### Computed maximum atomic spin moment and density of states near the Fermi level in point defects in crystals that contain cobalt

This table gives calculated values of the maximum atomic spin moment and density of states near the Fermi level for 8 point defects in crystals that contain cobalt. The calculations used r2SCAN as implemented in VASP 6.6.1.

| crystal | crystal structure | defect | max. spin moment of an atom (μB) | DOS within 0.4 eV of the Fermi level (states/eV per atom) |
|---|---|---|---|---|
| TaCo4Ir | F-43m | Ta vacancy, cell of 23 atoms | 1.878 | 0.952 |
| Co3Si | P6_3/mmc | Mn-doped, cell of 24 atoms | 3.075 | 0.903 |
| Co | fcc | 6.25% Hf | 1.986 | 0.735 |
| CoNi3B2 | Fmm2 | 16.7% Fe | 2.619 | 0.682 |
| Co3W | P6_3/mmc | Ti-doped, cell of 24 atoms | 0.685 | 0.585 |
| TiCo | CsCl type | far pair of Fe dopants, cell of 32 atoms | 1.420 | 0.581 |
| AlCo | CsCl type | 25% Ni | 0.638 | 0.360 |
| TiCoF6 | Fm-3m | Co vacancy, cell of 31 atoms | 3.124 | 0.257 |

Of the crystals in the table, the Ta vacancy in TaCo4Ir has the highest density of states near the Fermi level at 0.952 states/eV per atom, and the Co vacancy in TiCoF6 has the lowest, at 0.257 states/eV per atom. In this table, the density of states near the Fermi level and the maximum atomic spin moment show no clear relation to each other.